Calculations with PBEsol in Quantum ESPRESSO have given us the defect formation energy and density of states near the Fermi level of 8 point defects in crystals that contain selenium, which are set out in the table below.

```json
[
  {"crystal": "NiSbSe4", "crystal structure": "P2/m", "defect": "Sb interstitial, cell of 25 atoms", "defect formation energy (eV)": 1.16, "DOS within 0.4 eV of the Fermi level (states/eV per atom)": 0.50},
  {"crystal": "Cd2SeS", "crystal structure": "R-3m", "defect": "Se vacancy, cell of 27 atoms", "defect formation energy (eV)": 1.50, "DOS within 0.4 eV of the Fermi level (states/eV per atom)": 0.12},
  {"crystal": "CuRh2Se4", "crystal structure": "spinel", "defect": "Rh vacancy, cell of 27 atoms", "defect formation energy (eV)": 2.21, "DOS within 0.4 eV of the Fermi level (states/eV per atom)": 0.52},
  {"crystal": "KNi2Se2", "crystal structure": "I4/mmm", "defect": "K vacancy, cell of 24 atoms", "defect formation energy (eV)": 1.74, "DOS within 0.4 eV of the Fermi level (states/eV per atom)": 1.08},
  {"crystal": "Nb4GaSe8", "crystal structure": "F-43m", "defect": "Ga interstitial, cell of 27 atoms", "defect formation energy (eV)": 1.44, "DOS within 0.4 eV of the Fermi level (states/eV per atom)": 0.40},
  {"crystal": "MgPbSeC", "crystal structure": "R3m", "defect": "C-on-Se antisite, cell of 28 atoms", "defect formation energy (eV)": 3.64, "DOS within 0.4 eV of the Fermi level (states/eV per atom)": 0.38},
  {"crystal": "ScSe", "crystal structure": "NiAs type", "defect": "Se vacancy, cell of 35 atoms", "defect formation energy (eV)": 1.10, "DOS within 0.4 eV of the Fermi level (states/eV per atom)": 0.72},
  {"crystal": "PdPtTe2Se2", "crystal structure": "P3m1", "defect": "Se vacancy (next to 3 Pt), cell of 23 atoms", "defect formation energy (eV)": 1.88, "DOS within 0.4 eV of the Fermi level (states/eV per atom)": 0.41}
]
```

The density of states near the Fermi level and the defect formation energy do not appear to be connected in any clear way for these crystals. Of all the entries, the C-on-Se antisite in MgPbSeC shows the highest defect formation energy, namely 3.64 eV, and the Se vacancy in ScSe the lowest, namely 1.10 eV. The defects are neutral, and their energies refer to atoms exchanged with the pure elements.